Below are density and volume per atom for 9 crystals of two elements, as obtained from calculations with PBE+rVV10 in VASP.

```
crystal     structure  density (g/cm³)  volume per atom (Å³)
TmS         rock salt             7.85                 21.25
BN                R3m             2.24                  9.21
TaS2        CdI2 type             6.91                 19.64
SiC       zinc blende             3.19                 10.45
GaN          wurtzite             5.97                 11.65
ZnSe      zinc blende             5.16                 23.25
PbSe        rock salt             8.07                 29.43
ZnS          wurtzite             4.06                 19.92
Li2Se    antifluorite             2.89                 17.77
```

Crystals with a larger volume per atom tend to have a higher density as well. The tendency does not hold for ZnSe compared with TaS2. With volume per atom values of 23.25 Å³ and 19.64 Å³, their densities are 5.16 g/cm³ and 6.91 g/cm³, so the density of ZnSe is lower. The comparison of ZnS with GaN runs against the tendency too: volume per atom is 19.92 Å³ for ZnS and 11.65 Å³ for GaN, so ZnS has the larger volume per atom, but density is 4.06 g/cm³ for ZnS and 5.97 g/cm³ for GaN, which makes it lower for ZnS. Dividing the mean atomic mass (in u) by the volume per atom (in Å³) gives the density in u/Å³. A factor of 1.6605 converts this to g/cm³. Of all entries, PbSe shows the highest density (8.07 g/cm³) and BN the lowest (2.24 g/cm³).